Calculated with PBE in FLEUR MaX-R8.1, the band gaps of 8 crystals that contain oxygen are set out below. Before these calculations, the crystal structures were relaxed with PBEsol. The column of mean atomic mass follows directly from each formula rather than from the calculations.

```
crystal	structure	band gap (eV)	mean atomic mass (u)
TlCu3O2	R-3m	0.00	71
In2CO	P-6m2	0.00	64
Sr2MoO4	I4/mmm	0.00	48
Gd2YO2	I4/mmm	0.00	87
Zr2N2O	I4/mmm	1.61	45
Ba2ZrTiO6	P4mm	2.44	51
Mg2TiSiO6	R3	3.49	22
YAlO3	R3m	3.95	33
```

Crystals with a larger band gap tend to have a lower mean atomic mass. Compare Ba2ZrTiO6 with Sr2MoO4: the band gap is 2.44 eV for Ba2ZrTiO6 and 0.00 eV for Sr2MoO4, so larger for Ba2ZrTiO6, whereas the mean atomic mass of Ba2ZrTiO6, 51 u, is higher than that of Sr2MoO4, 48 u.